### Data on defect formation energy and maximum shift of a host atom for carbon vacancies

Calculations with PET-OMat-S in UPET gave the defect formation energy and maximum shift of a host atom shown here for 12 carbon vacancies.

<table>
<tr><th>crystal</th><th>crystal structure</th><th>defect</th><th>defect formation energy (eV)</th><th>max. shift of a host atom (Å)</th></tr>
<tr><td>Ge7C</td><td>C2/m</td><td>C vacancy, cell of 31 atoms</td><td>-0.58</td><td>1.67</td></tr>
<tr><td>SiC7</td><td>P-42m</td><td>C vacancy (site 2 of 3), −1% biaxial strain in the (001) plane, cell of 31 atoms</td><td>3.25</td><td>0.28</td></tr>
<tr><td>Sc2BC2</td><td>I4/mmm</td><td>C vacancy, cell of 24 atoms</td><td>1.71</td><td>0.20</td></tr>
<tr><td>ZrSi5C6</td><td>R3</td><td>C vacancy (site 4 of 4), cell of 23 atoms</td><td>2.83</td><td>0.18</td></tr>
<tr><td>ZrHfAl4C5</td><td>R3m</td><td>C vacancy (site 1 of 5), cell of 32 atoms</td><td>0.89</td><td>0.18</td></tr>
<tr><td>Si2PbC3</td><td>P6_3mc</td><td>C vacancy (next to 4 Si), cell of 35 atoms</td><td>2.90</td><td>0.16</td></tr>
<tr><td>C</td><td>P6_3/mmc</td><td>C vacancy, cell of 47 atoms</td><td>5.17</td><td>0.12</td></tr>
<tr><td>Zr2Ta5C7</td><td>C2/m</td><td>C vacancy (site 1 of 4), cell of 27 atoms</td><td>0.62</td><td>0.12</td></tr>
<tr><td>HfTa3C4</td><td>Pm-3m</td><td>C vacancy (next to 2 Hf and 4 Ta), cell of 31 atoms</td><td>0.62</td><td>0.11</td></tr>
<tr><td>ZrTi3C3N</td><td>R3m</td><td>C vacancy (site 1 of 3), cell of 31 atoms</td><td>1.09</td><td>0.10</td></tr>
<tr><td>TaNbC</td><td>P2/m</td><td>C vacancy (next to 3 Nb and 3 Ta), cell of 23 atoms</td><td>2.70</td><td>0.10</td></tr>
<tr><td>TiNbAlC</td><td>P-6m2</td><td>C vacancy, cell of 31 atoms</td><td>2.95</td><td>0.06</td></tr>
</table>

No clear relation between defect formation energy and maximum shift of a host atom is seen in this table. Across the table, the defect formation energy ranges from -0.58 eV for the C vacancy in Ge7C to 5.17 eV for the C vacancy in C. Neutral defects only. The reference for exchanged atoms is the pure elements.